**Density, volume per atom and shortest interatomic distance for a set of crystals of space group Fm-3m**

Listed below are the density, volume per atom and shortest interatomic distance of 19 crystals of space group Fm-3m, as calculated with PBEsol in the unnamed code. No calculation is needed for the mean atomic mass, which follows from the formula alone.

| crystal | density (g/cm³) | volume per atom (Å³) | shortest distance (Å) | mean atomic mass (u) |
|---|---|---|---|---|
| WTe2 | 10.3 | 23.7 | 2.846 | 146.3 |
| Sn2Pt | 10.7 | 22.4 | 2.795 | 144.2 |
| In2Au | 10.1 | 23.3 | 2.831 | 142.2 |
| Cs2HfI6 | 5.2 | 42.5 | 2.828 | 134.0 |
| Cs2SnI6 | 4.9 | 42.8 | 2.870 | 127.3 |
| WGe2 | 9.9 | 18.4 | 2.619 | 109.7 |
| Cs2NaBiF6 | 5.3 | 19.2 | 2.260 | 61.2 |
| BeBr2 | 4.3 | 21.8 | 2.768 | 56.3 |
| Mg2Sn | 3.6 | 25.6 | 2.922 | 55.8 |
| Cs2NaScCl6 | 3.2 | 28.3 | 2.471 | 54.6 |
| Al2Cu | 4.2 | 15.7 | 2.480 | 39.2 |
| CoSi2 | 5.1 | 12.5 | 2.300 | 38.4 |
| NiSi2 | 4.9 | 13.1 | 2.334 | 38.3 |
| K2NaInF6 | 3.5 | 15.8 | 2.071 | 33.0 |
| K3MoF6 | 3.0 | 18.1 | 2.036 | 32.7 |
| ZrVF6 | 3.1 | 17.0 | 2.007 | 32.0 |
| Mg2Si | 2.0 | 21.1 | 2.739 | 25.6 |
| YB12 | 3.5 | 8.0 | 1.712 | 16.8 |
| Be2Si | 2.1 | 12.1 | 2.278 | 15.4 |

At the top end of the shortest interatomic distance range stands Mg2Sn with 2.922 Å. The bottom end is YB12 with 1.712 Å. A larger shortest interatomic distance usually goes with a larger volume per atom in this table, with some exceptions. Not every pair follows this. Al2Cu has a larger shortest interatomic distance than Cs2NaBiF6, 2.480 Å against 2.260 Å, yet its volume per atom is smaller: 15.7 Å³ against 19.2 Å³. Sn2Pt and Cs2NaScCl6 form a further exception. The shortest interatomic distance of Sn2Pt, 2.795 Å, is larger than the 2.471 Å of Cs2NaScCl6, whereas the volume per atom of Sn2Pt, 22.4 Å³, is smaller than the 28.3 Å³ of Cs2NaScCl6. Of the entries, 4 contain fluorine. Their mean shortest interatomic distance is 2.094 Å, while the remaining crystals average 2.586 Å. With shortest interatomic distance values of 2.831 Å and 2.870 Å, In2Au and Cs2SnI6 are almost alike in this respect. Their volume per atom, however, differs clearly, at 23.3 Å³ and 42.8 Å³.